### Density and volume per atom across crystals of space group Pmm2, calculated values

This memo covers 13 crystals of space group Pmm2. For each one the table gives the density and volume per atom, calculated with LDA in Quantum ESPRESSO.

```
crystal     density (g/cm³)  volume per atom (Å³)
ZrWN2                 11.74                 10.72
TiWN2                 11.34                  9.50
La2ScTa                8.52                 24.54
ScNbPb2O6              8.15                 13.21
ZrTiMo2N4              8.09                  9.93
BaSrHfTiO6             7.04                 12.90
La2ScNb                7.00                 24.71
Zr2HfTiSi4             6.60                 16.40
La2ScV                 6.39                 24.29
YSc2InN4               6.05                 12.01
BAsC2                  5.06                  9.00
Ga3InSbP3              4.95                 22.61
B4As2PN                3.37                 14.68
```

- Within this table, the volume per atom does not follow the density in either direction.
- For reference: density equals mean atomic mass divided by volume per atom, times 1.6605 to get g/cm³ when the mass is in u and the volume in Å³.
- I compared BaSrHfTiO6 and La2ScNb: the density is 7.04 g/cm³ for BaSrHfTiO6 and 7.00 g/cm³ for La2ScNb, nearly equal, while the volume per atom is 12.90 Å³ for BaSrHfTiO6 and 24.71 Å³ for La2ScNb.